**Table of work function and density of states near the Fermi level for films with (110) faces**

Below are 12 films with (110) faces. For each, the work function and density of states near the Fermi level are given. The values come from r2SCAN+SOC calculations in the unnamed code. The crystal structures were relaxed beforehand with a different method, r2SCAN.

| crystal | crystal structure | film | work function (eV) | DOS within 0.2 eV of the Fermi level (states/eV per atom) |
|---|---|---|---|---|
| Li2GaAu(110) | F-43m | 8.7 Å | 3.925 | 0.2 |
| Y4HfN5(110) | I4/m | 10.7 Å | 1.835 | 0.3 |
| ThSi2(110) | I4_1/amd | 7.2 Å | 3.752 | 0.5 |
| Ag4TeSe5(110) | I4/m | 12.3 Å | 4.952 | 0.5 |
| ZrTiN2(110) | P4/mmm | 4.4 Å | 2.468 | 0.5 |
| MoAs2(110) | C2/m | 12.1 Å | 4.786 | 0.6 |
| Sc5GeTe4(110) | I4/m | 12.9 Å | 3.251 | 0.6 |
| Ta8Au(110) | I4/mmm | 13.6 Å | 4.792 | 1.0 |
| Nb8Au(110) | I4/mmm | 13.7 Å | 4.511 | 1.1 |
| Ru(110) | fcc | 16.0 Å | 4.365 | 1.1 |
| TaNb4Mo5(110) | P4/mmm | 4.5 Å | 4.444 | 1.3 |
| Th(110) | fcc | 5.3 Å | 3.039 | 1.9 |

The highest density of states near the Fermi level belongs to Th(110), at 1.9 states/eV per atom. The lowest density of states near the Fermi level belongs to Li2GaAu(110), at 0.2 states/eV per atom. Sorting by work function gives no clear order in the density of states near the Fermi level.